The table below lists the density of states near the Fermi level and substitution energy of 10 point defects in crystals that contain nitrogen, which I calculated with r2SCAN in the unnamed code.

| crystal | crystal structure | defect | DOS within 0.4 eV of the Fermi level (states/eV per atom) | substitution energy (eV) |
|---|---|---|---|---|
| Sc3InN | Pm-3m | Ge-doped, cell of 35 atoms | 0.47 | -0.09 |
| ZrVN2 | P-3m1 | Nb-doped, −4.5% biaxial strain in the (0001) plane, cell of 36 atoms | 0.50 | -0.07 |
| WMoN2 | P6_3/mmc | C-doped, cell of 32 atoms | 0.36 | 0.11 |
| Ti2GaN | P6_3/mmc | Al-doped, cell of 32 atoms | 0.42 | 0.18 |
| Sc6In2CN | Fm-3m | Cd-doped, cell of 40 atoms | 0.30 | 0.79 |
| Zr6CN3 | R3 | Cl-doped, cell of 40 atoms | 0.48 | 2.22 |
| Zr2Hf2CN3 | R3m | B-doped, cell of 32 atoms | 0.27 | 2.45 |
| ZrTi4N5 | R-3m | B-doped, cell of 40 atoms | 0.38 | 2.50 |
| NbN | WC type | Ni-doped, cell of 36 atoms | 0.16 | 3.73 |
| TaN | WC type | As-doped, cell of 36 atoms | 0.04 | 5.29 |

The substitution energy ranges from -0.09 eV for Ge-doped Sc3InN up to 5.29 eV for As-doped TaN. On the whole, crystals with a higher density of states near the Fermi level have a lower substitution energy, though the rule is not strict. Compare Cl-doped Zr6CN3 and C-doped WMoN2. The density of states near the Fermi level is 0.48 states/eV per atom for Cl-doped Zr6CN3 and 0.36 states/eV per atom for C-doped WMoN2, the substitution energy 2.22 eV and 0.11 eV. Here the crystal with the higher density of states near the Fermi level has the higher substitution energy, contrary to the trend. Every defect considered is neutral, and I measure its energy against the pure elements as the source and sink of atoms.